Crystals of space group Amm2 that contain nitrogen, computed Debye temperature and density

For 9 crystals of space group Amm2 that contain nitrogen, Debye temperature and density were calculated with PET-OMat-S, using UPET 0.3.1. The results are tabulated below.

| crystal | elastic Debye temperature (K) | density (g/cm³) |
|---|---|---|
| TaW2CN2 | 542.2 | 15.270 |
| Nb3CN2 | 648.7 | 7.393 |
| TaNb4N5 | 707.8 | 9.330 |
| TaWMo2N4 | 560.4 | 12.203 |
| TaNb5N6 | 717.3 | 9.108 |
| Ti3Nb2VN6 | 713.4 | 6.493 |
| VW2N3 | 570.7 | 12.970 |
| TiNb2CN2 | 727.6 | 6.947 |
| Ta2Cr3CN4 | 682.3 | 10.420 |

Debye temperature and density tend to move in opposite directions: where Debye temperature is higher, density is usually lower. TaNb4N5 and Nb3CN2 go against this tendency. TaNb4N5 has the higher Debye temperature (707.8 K against 648.7 K), yet its density is higher: 9.330 g/cm³ against 7.393 g/cm³. Mean Debye temperature: 557.8 K for the 3 crystals that contain tungsten, 699.5 K for the rest.